Calculations with MACE-MPA-0 in MACE provided the mean nearest-neighbour distance, density and formation energy of the 14 crystals that contain titanium collected in the following table.

| crystal | structure | mean nearest-neighbour distance (Å) | density (g/cm³) | formation energy (eV/atom) |
|---|---|---|---|---|
| Ti5Al | P-62m | 2.8168 | 4.39 | -0.16 |
| TiZnPd2 | P4/mmm | 2.7063 | 8.96 | -0.58 |
| TiAlRhIr | P4mm | 2.6214 | 10.74 | -0.95 |
| Ti2Ni | P-3m1 | 2.5628 | 5.77 | -0.05 |
| ZrHf2TiS8 | C222 | 2.4667 | 4.58 | -1.36 |
| TiTaCo2Si2 | Pmn2_1 | 2.3965 | 8.43 | -0.79 |
| Hf2TiN | Cmmm | 2.1674 | 10.74 | -0.82 |
| TiN | WC type | 2.1461 | 5.26 | -1.47 |
| NaLaTi4Pb2O12 | P-42m | 2.1002 | 6.54 | -2.81 |
| CaLa2TiO6 | R-3 | 2.0931 | 5.52 | -3.43 |
| LaTiAlGeO6 | F-43m | 2.0600 | 5.61 | -2.80 |
| HfTiN2O | Cm | 2.0411 | 8.11 | -2.06 |
| Zr2TiGeO8 | P-4m2 | 1.9778 | 5.37 | -2.82 |
| Hf2TiSi3O12 | P2 | 1.6973 | 3.92 | -3.17 |

Among the crystals in the table, Ti2Ni has the highest formation energy, at -0.05 eV/atom, and CaLa2TiO6 has the lowest formation energy, at -3.43 eV/atom. The table shows a tendency for the mean nearest-neighbour distance to increase along with the formation energy, such that crystals with a higher formation energy mostly have a larger mean nearest-neighbour distance. One deviation concerns Ti2Ni and TiZnPd2. The formation energy is higher for Ti2Ni, at -0.05 eV/atom against -0.58 eV/atom, but the mean nearest-neighbour distance of Ti2Ni, 2.5628 Å, is smaller than that of TiZnPd2, 2.7063 Å. On average, the formation energy is -2.85 eV/atom for the 6 crystals that contain oxygen and -0.77 eV/atom for the others.